## Band gaps for a set of crystals of three elements

Listed below are the band gaps of 10 crystals of three elements, as calculated with HSE12s in VASP 6.6.1. Before these calculations, the crystal structures had been relaxed with r2SCAN+D3(BJ). The column for mean atomic mass comes straight from the formula of each crystal, not from the calculations.

```
crystal	structure	band gap (eV)	mean atomic mass (u)
HfNb2Te6	P-31m	0.00	125.5
In2TeSe	P-3m1	0.95	109.1
W2TeS3	C2/m	1.06	98.6
SnPbO2	P4mm	0.99	89.5
SnPbO2	Pmm2	0.49	89.5
Ga2TeSe	P-3m1	1.39	86.5
Ga4In2Se9	C2/m	0.27	81.3
WMoS4	Cm	1.36	68.0
ZrSeS	P3m1	1.34	67.4
Al2TeSe	P-3m1	1.54	65.1
```

On the whole, band gap and mean atomic mass move in opposite directions: where the band gap is larger, the mean atomic mass tends to be lower. For W2TeS3 and Ga4In2Se9 the tendency is reversed: band gap 1.06 eV against 0.27 eV, mean atomic mass 98.6 u against 81.3 u, so W2TeS3 has the larger band gap but the higher mean atomic mass.

In the comparison of Ga2TeSe with ZrSeS, the tendency breaks down as well. The band gap is larger for Ga2TeSe (1.39 eV) than for ZrSeS (1.34 eV), but the mean atomic mass of Ga2TeSe, 86.5 u, is higher than the 67.4 u found for ZrSeS. For the crystals that contain sulfur, 3 in number, the mean band gap is 1.25 eV. The rest come to 0.80 eV. In the series Al2TeSe 1.54 eV, Ga2TeSe 1.39 eV, In2TeSe 0.95 eV, only one element changes, moving down its group, and the band gap falls step by step. The largest band gap in the table belongs to Al2TeSe, at 1.54 eV, and the smallest to HfNb2Te6, at 0.00 eV.